The bulk modulus, maximum zone-centre phonon frequency without LO shift and Debye temperature shown here were calculated for 10 crystals that contain tin with VASP at the PBEsol level.

<table>
<tr><th>crystal</th><th>structure</th><th>bulk modulus (GPa)</th><th>max. phonon at Γ, no LO shift (cm⁻¹)</th><th>elastic Debye temperature (K)</th></tr>
<tr><td>ZrGe2SnO8</td><td>Cmmm</td><td>213.96</td><td>785.4</td><td>620.3</td></tr>
<tr><td>Zr3Sn3N8</td><td>R-3m</td><td>194.11</td><td>772.6</td><td>476.4</td></tr>
<tr><td>Mg4GeSnO8</td><td>P2/m</td><td>143.09</td><td>693.6</td><td>661.3</td></tr>
<tr><td>SnC</td><td>wurtzite</td><td>135.18</td><td>636.0</td><td>476.4</td></tr>
<tr><td>HfSnS4</td><td>Pc</td><td>87.43</td><td>358.2</td><td>319.9</td></tr>
<tr><td>SnF2</td><td>fluorite</td><td>79.71</td><td>232.7</td><td>270.9</td></tr>
<tr><td>GeSn2C</td><td>P-4m2</td><td>78.33</td><td>474.4</td><td>297.4</td></tr>
<tr><td>Sc3GeSn</td><td>Pm-3m</td><td>67.19</td><td>402.5</td><td>342.6</td></tr>
<tr><td>SnS</td><td>WC type</td><td>51.35</td><td>128.5</td><td>196.0</td></tr>
<tr><td>Ge2SnPb</td><td>P-4m2</td><td>46.63</td><td>211.4</td><td>201.7</td></tr>
</table>

For most crystals, the higher the Debye temperature, the higher the maximum zone-centre phonon frequency without LO shift. The trend does not always hold. Mg4GeSnO8 has a higher Debye temperature than ZrGe2SnO8 (661.3 K against 620.3 K), yet its maximum zone-centre phonon frequency without LO shift is lower: 693.6 cm⁻¹ compared with 785.4 cm⁻¹. No crystal in the table exceeds the Debye temperature of Mg4GeSnO8, 661.3 K, and none falls below that of SnS, 196.0 K.